The table below gives the surface energy and mean nearest-neighbour distance of 12 films with (0001) faces, calculated with PET-MAD-S 1.6 in UPET.

| crystal | crystal structure | film | surface energy (J/m²) | mean nearest-neighbour distance (Å) |
|---|---|---|---|---|
| Si3N4(0001) | P6_3/m | 4.4 Å | 3.121 | 1.659 |
| Zr3N2(0001) | R-3c | 10.5 Å | 2.579 | 2.173 |
| Ba3GaN3(0001) | P6_3/m | 8.5 Å | 0.493 | 2.225 |
| Fe(0001) | hcp | 7.7 Å | 3.151 | 2.307 |
| VSi2(0001) | P6_422 | 4.2 Å | 2.308 | 2.429 |
| Ni3Sn(0001) | P6_3/mmc | 8.5 Å | 1.647 | 2.519 |
| TaSi2(0001) | P6_222 | 8.8 Å | 2.256 | 2.555 |
| Ti(0001) | P6/mmm | 9.3 Å | 2.209 | 2.671 |
| ZrTi3(0001) | P6_3/mmc | 4.7 Å | 1.873 | 2.697 |
| Li(0001) | hcp | 10.2 Å | 0.512 | 3.034 |
| ThCd3(0001) | P6_3/mmc | 4.9 Å | 1.022 | 3.035 |
| Na3Bi(0001) | P6_3/mmc | 5.6 Å | 0.341 | 3.302 |

A higher surface energy usually goes with a smaller mean nearest-neighbour distance in this table. This is a tendency, and it has exceptions. A counterexample is Ti(0001), which has a higher surface energy than Ba3GaN3(0001) (2.209 J/m² against 0.493 J/m²) and still a mean nearest-neighbour distance that is larger (2.671 Å against 2.225 Å).